The outward shift of the neighbours, maximum gap near the Fermi level and maximum shift of a host atom of 7 selenium vacancies, calculated at the LDA level with SIESTA 5.4.2, are listed in the table.

| crystal | crystal structure | defect | mean outward shift of neighbours (Å) | max. gap near the Fermi level (eV) | max. shift of a host atom (Å) |
|---|---|---|---|---|---|
| HfSe2 | CdI2 type | Se vacancy, +1.5% biaxial strain in the (0001) plane, cell of 26 atoms | 0.3 | 0.55 | 0.34 |
| MoSeS | P-6m2 | Se vacancy, cell of 23 atoms | -0.1 | 0.27 | 0.07 |
| MgSe | rock salt | Se vacancy, cell of 31 atoms | -0.1 | 0.82 | 0.32 |
| ZnSe | wurtzite | Se vacancy, +2% biaxial strain in the (0001) plane, cell of 35 atoms | -0.1 | 1.55 | 0.91 |
| In4Se3S | P3m1 | Se vacancy (site 1 of 3), cell of 31 atoms | -0.3 | 0.40 | 0.30 |
| NaCuSe | P4/nmm | Se vacancy, cell of 23 atoms | -0.3 | 0.93 | 1.07 |
| ZnCd3Se4 | P-43m | Se vacancy, cell of 31 atoms | -0.3 | 1.41 | 0.69 |

A broad positive correlation between maximum shift of a host atom and maximum gap near the Fermi level is observed, with a larger maximum shift of a host atom mostly going together with a larger maximum gap near the Fermi level. This tendency is not followed by the Se vacancy in HfSe2 and the Se vacancy in MgSe. Although the maximum shift of a host atom of the Se vacancy in HfSe2 is larger (0.34 Å against 0.32 Å), its maximum gap near the Fermi level of 0.55 eV is smaller than the 0.82 eV of the Se vacancy in MgSe. The largest maximum shift of a host atom is found for the Se vacancy in NaCuSe (1.07 Å), the smallest for the Se vacancy in MoSeS (0.07 Å).